Calculated band gaps of crystals that contain indium

The following table gathers 9 crystals that contain indium, together with their band gaps as calculated at the HSE06 level in VASP 6.6.1. All calculations start from structures that were relaxed with PBE in a previous step. Only the mean atomic mass stands apart here, as it is obtained from the formula and not from the calculations.

| crystal | band gap (eV) | mean atomic mass (u) |
|---|---|---|
| Sc2Al3InN6 (Cm) | 2.864 | 30.8 |
| GaInBN3 (P3m1) | 1.810 | 39.6 |
| AlGaIn2N4 (Pm) | 1.902 | 47.8 |
| InCuO2 (P6_3/mmc) | 1.526 | 52.6 |
| AlIn2P3 (P3m1) | 1.905 | 58.3 |
| AlIn2P3 (Imm2) | 2.012 | 58.3 |
| In2BAs3 (P3m1) | 0.000 | 77.5 |
| AlGa3InSb5 (R3m) | 0.335 | 96.0 |
| In2Cu2Te3S (C2) | 0.818 | 96.4 |

Crystals with a higher mean atomic mass tend to have a smaller band gap. Not every pair follows the trend. Compare AlIn2P3 (Imm2) and GaInBN3: the mean atomic mass is 58.3 u for AlIn2P3 (Imm2) and 39.6 u for GaInBN3, while the band gap is 2.012 eV and 1.810 eV, so here the band gap is larger for the crystal whose mean atomic mass is higher. The band gap ranges from 0.000 eV for In2BAs3 up to 2.864 eV for Sc2Al3InN6.